This table lists the basal-plane Drude plasma energy and elastic constant C44 of 12 crystals that contain carbon. The values were calculated with PBEsol in VASP 6.6.1.

```
crystal	basal-plane Drude plasma energy (eV)	C44 (GPa)
HfNb2C3 (P-3m1)	5.58	242.55
Hf2NbCN2 (P3m1)	7.05	221.59
Hf3CN2 (P-3m1)	7.72	212.61
Ti2CN (P4/mmm)	5.77	199.39
Zr2HfCN2 (P-3m1)	7.01	197.89
ZrTa2C3 (I4/mmm)	6.60	178.50
Zr2BC (P-3m1)	3.93	177.35
Hf2TiC3 (I4/mmm)	3.16	166.40
TiMoC (I4_1md)	3.27	98.36
Ta2NbVC2 (P3m1)	2.47	94.11
NbAlC2 (R-3m)	5.03	93.48
TiNbC (R3m)	4.27	10.72
```

The table spans values of the basal-plane Drude plasma energy from 2.47 eV to 7.72 eV. The top value is found for Hf3CN2. The bottom value is found for Ta2NbVC2. When the basal-plane Drude plasma energy is higher, the elastic constant C44 is usually higher too. Comparing Zr2HfCN2 and HfNb2C3 shows an exception. The basal-plane Drude plasma energy is higher for Zr2HfCN2 (7.01 eV) than for HfNb2C3 (5.58 eV). The elastic constant C44, however, is lower for Zr2HfCN2 (197.89 GPa) than for HfNb2C3 (242.55 GPa). The mean basal-plane Drude plasma energy differs between two groups. It is 6.89 eV for the 4 crystals that contain nitrogen. It is 4.29 eV for the others.